The table below lists the band gap, electron affinity and ionisation energy of 9 films that contain phosphorus, calculated with PBE0@PBE in GPAW 26.7.0. Each crystal structure had first been relaxed with PBEsol, and these calculations build on that.

| crystal | crystal structure | film | band gap (eV) | electron affinity (eV) | ionisation energy (eV) |
|---|---|---|---|---|---|
| Ga3As2P(11-20) | P3m1 | 5.9 Å | 1.5 | 4.343 | 5.87 |
| Al2GaIn3As3P3(010) | Cm | 6.1 Å | 1.7 | 4.235 | 5.93 |
| Al3GaP4(010) | Cm | 9.6 Å | 3.1 | 3.413 | 6.53 |
| Ga3SbAsP(010) | Cm | 8.1 Å | 2.2 | 3.409 | 5.63 |
| GaIn2As2P(010) | Cm | 8.3 Å | 2.5 | 3.307 | 5.76 |
| Ga2AsP(11-20) | P3m1 | 7.8 Å | 2.9 | 3.218 | 6.08 |
| Ga3InP4(010) | Cm | 3.9 Å | 3.2 | 3.091 | 6.31 |
| Li3PS4(100) | I-42m | 8.3 Å | 4.0 | 2.899 | 6.86 |
| NaPF6(001) | Fm-3m | 11.7 Å | 10.3 | 1.374 | 11.65 |

Crystals with a larger band gap mostly have a smaller electron affinity. Al3GaP4(010) does not fit this tendency. Its band gap is larger than that of GaIn2As2P(010) (3.1 eV against 2.5 eV), yet its electron affinity is larger (3.413 eV against 3.307 eV). The 5 crystals that contain arsenic have a mean electron affinity of 3.702 eV, the others one of 2.694 eV.